### Films that contain cadmium: computed electron affinity and band gap

This table holds 10 films that contain cadmium. Its columns give the electron affinity and band gap. All values came from PBE calculations in SIESTA. Before these calculations, the structures were relaxed with PBEsol.

\begin{tabular}{lrrrr}
\hline
crystal & crystal structure & film & electron affinity (eV) & band gap (eV) \\
\hline
Ca3CdO4(110) & P4/mmm & 4.8 Å & 1.6 & 2.10 \\
Cd3HgTe3Se(11-20) & R3m & 4.5 Å & 3.2 & 2.07 \\
Mg2Zn2CdS5(11-20) & R3m & 7.9 Å & 3.3 & 2.78 \\
Mg2ZnCdO4(110) & P4mm & 11.0 Å & 3.3 & 1.18 \\
La2CdSnO6(001) & P2\_1/c & 9.0 Å & 3.4 & 2.02 \\
Zn4CdSe5(100) & I-4m2 & 6.1 Å & 3.6 & 1.98 \\
HgCdSe2(11-20) & P3m1 & 6.5 Å & 3.9 & 1.68 \\
Cd2Pb3Te4Se(11-20) & R-3m & 8.8 Å & 3.9 & 0.76 \\
AlInCdO4(11-20) & R3m & 6.6 Å & 4.6 & 1.38 \\
Na2CdSnS4(001) & I-42m & 13.1 Å & 5.3 & 0.73 \\
\hline
\end{tabular}

The electron affinity was largest for Na2CdSnS4(001) (5.3 eV) and smallest for Ca3CdO4(110) (1.6 eV). We saw a tendency in the table. Where the band gap was larger, the electron affinity was mostly smaller. Zn4CdSe5(100) went against this. Its band gap was larger than that of Mg2ZnCdO4(110) (1.98 eV against 1.18 eV). Yet its electron affinity was larger: 3.6 eV against 3.3 eV. Compare Ca3CdO4(110) with Cd3HgTe3Se(11-20). Their band gap values were close, 2.10 eV and 2.07 eV. Their electron affinity values, 1.6 eV and 3.2 eV, were clearly apart.